For 11 crystals that contain arsenic, the minimum direct gaps were calculated with LAK, using VASP 6.6.1. The results are gathered in the table below. The crystal structures were relaxed beforehand with PBE, a different method from the one used for these values. The mean atomic mass follows from the formula alone, so it is not among the calculated results.

| crystal | structure | mean atomic mass (u) | minimum direct gap (eV) |
|---|---|---|---|
| Al2Ga2As3P | R3m | 56.1 | 1.79 |
| Ga2BAs3 | Imm2 | 62.5 | 1.20 |
| Al2Ga2SbAs3 | R3m | 67.5 | 0.45 |
| Li2As3 | C2/m | 47.7 | 0.99 |
| Al4SbAsP2 | Cm | 45.8 | 1.50 |
| B2SbAs | R3m | 54.6 | 1.80 |
| Ga4Sb3As | P-43m | 89.9 | 0.31 |
| AlAs | zinc blende | 51.0 | 2.85 |
| Ga2In2AsP3 | R3m | 67.1 | 0.88 |
| CdAs | Pbca | 93.7 | 0.98 |
| Al3GaSb2As2 | Fmm2 | 68.0 | 1.17 |

The minimum direct gap of AlAs, 2.85 eV, is the largest in the table, while that of Ga4Sb3As, 0.31 eV, is the smallest. Crystals with a higher mean atomic mass tend to have a smaller minimum direct gap. An exception is Al2Ga2As3P. Its mean atomic mass (56.1 u) is higher than that of Li2As3 (47.7 u), while its minimum direct gap (1.79 eV) is larger than that of Li2As3 (0.99 eV). If we take the 6 crystals that contain gallium, their mean minimum direct gap is 0.97 eV. For the remaining crystals it is 1.62 eV.

Not every crystal in this list has necessarily been made, and calculations like these cannot show whether it can be. Some exist only on paper.